Table of mean nearest-neighbour distances for 18 crystals that contain antimony. The calculations were done in CP2K with LDA. Mean atomic mass comes straight from the formula, not from the calculations.

```
crystal               mean atomic mass (u)  mean nearest-neighbour distance (Å)
Sn2Sb2Te5 (R3m)                     124.33                                 2.99
BiSb3Te4Se2 (R3m)                   124.26                                 2.99
SnSb (Pmna)                         120.23                                 3.03
InSb (Pmmn)                         118.29                                 3.00
SbAsTe2Se (C2)                      106.17                                 2.61
GaIn4Sb3As2 (Cm)                    104.41                                 2.61
ScSbTe2Se (C2/m)                    100.18                                 2.82
Sb4TeSe3S2 (Pm)                      91.57                                 2.76
NiSb (P6_3/mmc)                      90.23                                 2.46
YNiSb (half-Heusler)                 89.79                                 2.69
SbAsSe3 (R3m)                        86.72                                 2.72
BiSbS3 (R3m)                         85.38                                 2.73
AlGaIn2SbAs3 (Cm)                    84.11                                 2.53
Al2InBSb4 (R3m)                      83.33                                 2.52
AlGaInSb2P (C222_1)                  81.00                                 2.54
AlBSb2 (P3m1)                        70.33                                 2.37
Sb6C5O5 (Cm)                         54.41                                 1.98
MnSb2F12 (P-1)                       35.10                                 1.93
```

The mean nearest-neighbour distance runs from 1.93 Å for MnSb2F12 up to 3.03 Å for SnSb. Roughly speaking, mean nearest-neighbour distance follows mean atomic mass: a higher mean atomic mass mostly goes with a larger mean nearest-neighbour distance. Compare SbAsTe2Se with BiSbS3: mean atomic mass is 106.17 u and 85.38 u, mean nearest-neighbour distance is 2.61 Å and 2.73 Å. So SbAsTe2Se has the higher mean atomic mass but the smaller mean nearest-neighbour distance.